We calculated the volume per atom, density and band gap of 10 crystals of space group P-43m. The method was LDA, and the program was VASP 6.6.1. The mean atomic mass is derived from the formula of each crystal. It is not an output of the calculations.

```json
[
  {"crystal": "SiC7", "volume per atom (Å³)": 6.707, "density (g/cm³)": 3.471, "mean atomic mass (u)": 14.02, "band gap (eV)": 2.60},
  {"crystal": "InB3N4", "volume per atom (Å³)": 7.834, "density (g/cm³)": 5.386, "mean atomic mass (u)": 25.41, "band gap (eV)": 3.41},
  {"crystal": "Mn4N", "volume per atom (Å³)": 9.876, "density (g/cm³)": 7.861, "mean atomic mass (u)": 46.75, "band gap (eV)": 0.00},
  {"crystal": "Ga4SbP3", "volume per atom (Å³)": 21.505, "density (g/cm³)": 4.764, "mean atomic mass (u)": 61.70, "band gap (eV)": 0.32},
  {"crystal": "GaIn3P4", "volume per atom (Å³)": 23.436, "density (g/cm³)": 4.766, "mean atomic mass (u)": 67.26, "band gap (eV)": 0.80},
  {"crystal": "GaIn3As4", "volume per atom (Å³)": 26.095, "density (g/cm³)": 5.678, "mean atomic mass (u)": 89.23, "band gap (eV)": 0.00},
  {"crystal": "Zr3HfSe8", "volume per atom (Å³)": 22.715, "density (g/cm³)": 6.603, "mean atomic mass (u)": 90.33, "band gap (eV)": 0.36},
  {"crystal": "Cd4Te3S", "volume per atom (Å³)": 30.655, "density (g/cm³)": 5.854, "mean atomic mass (u)": 108.06, "band gap (eV)": 0.49},
  {"crystal": "GaIn3Sb4", "volume per atom (Å³)": 32.194, "density (g/cm³)": 5.811, "mean atomic mass (u)": 112.65, "band gap (eV)": 0.00},
  {"crystal": "GaIn3Bi4", "volume per atom (Å³)": 35.230, "density (g/cm³)": 7.365, "mean atomic mass (u)": 156.26, "band gap (eV)": 0.00}
]
```

There is a tendency for mean atomic mass and volume per atom to move in the same direction. Crystals with a higher mean atomic mass mostly show a larger volume per atom. An example against the trend is Zr3HfSe8. Its mean atomic mass of 90.33 u exceeds the 67.26 u of GaIn3P4. Its volume per atom of 22.715 Å³ is nonetheless smaller than that of GaIn3P4, which is 23.436 Å³. In the series GaIn3P4 23.436 Å³, GaIn3As4 26.095 Å³, GaIn3Sb4 32.194 Å³, GaIn3Bi4 35.230 Å³, one element moves down its group. The volume per atom rises at each step. Of all crystals listed, GaIn3Bi4 has the largest volume per atom (35.230 Å³). SiC7 has the smallest volume per atom (6.707 Å³). Densities obtained with LDA are usually slightly too high. The reason is that LDA gives volumes slightly smaller than measured.